## Fermi velocity and density of states near the Fermi level for a set of crystals that contain nickel

For 16 crystals that contain nickel, the table gives Fermi velocity and density of states near the Fermi level. The values come from PBEsol calculations that I run in FLEUR. Before these calculations, PBE serves to relax the crystal structures. Unlike the other columns, the mean atomic mass follows directly from the formula.

| crystal | structure | mean atomic mass (u) | mean Fermi velocity (×10⁵ m/s) | DOS within 0.2 eV of the Fermi level (states/eV per atom) |
|---|---|---|---|---|
| ZnNiCu2 | P4/mmm | 63 | 6.374 | 0.3 |
| Al2NiRu | P4/mmm | 53 | 5.232 | 0.4 |
| In2NiAg | F-43m | 99 | 6.808 | 0.4 |
| CoNiSi2 | Pmm2 | 43 | 3.640 | 0.4 |
| ZnNiSb2 | P-3m1 | 92 | 5.839 | 0.4 |
| NiSi | NiAs type | 43 | 7.166 | 0.4 |
| NiRuGe2 | P4/mmm | 76 | 3.959 | 0.6 |
| Ni2SbAs | P-6m2 | 79 | 5.575 | 0.6 |
| ZrNi | Cmcm | 75 | 3.142 | 0.7 |
| FeNi2 | I4/mmm | 58 | 3.562 | 0.8 |
| Fe2NiPt | C2/m | 91 | 3.137 | 0.9 |
| Ti2NiRu | P4/mmm | 64 | 2.892 | 1.0 |
| Co2NiPd | P-6m2 | 71 | 3.028 | 1.1 |
| CoNi2Mo | F-43m | 68 | 1.810 | 1.2 |
| TiNi | P4/mmm | 53 | 3.214 | 1.4 |
| NiAgRu | Fmm2 | 89 | 2.435 | 1.5 |

The density of states near the Fermi level is highest for NiAgRu, at 1.5 states/eV per atom, and lowest for ZnNiCu2, at 0.3 states/eV per atom. The density of states near the Fermi level and the Fermi velocity mostly run against each other. A higher density of states near the Fermi level usually comes with a lower Fermi velocity. Against this tendency, Ni2SbAs has a higher density of states near the Fermi level than CoNiSi2 (0.6 states/eV per atom against 0.4 states/eV per atom) and yet a higher Fermi velocity (5.575 ×10⁵ m/s against 3.640 ×10⁵ m/s).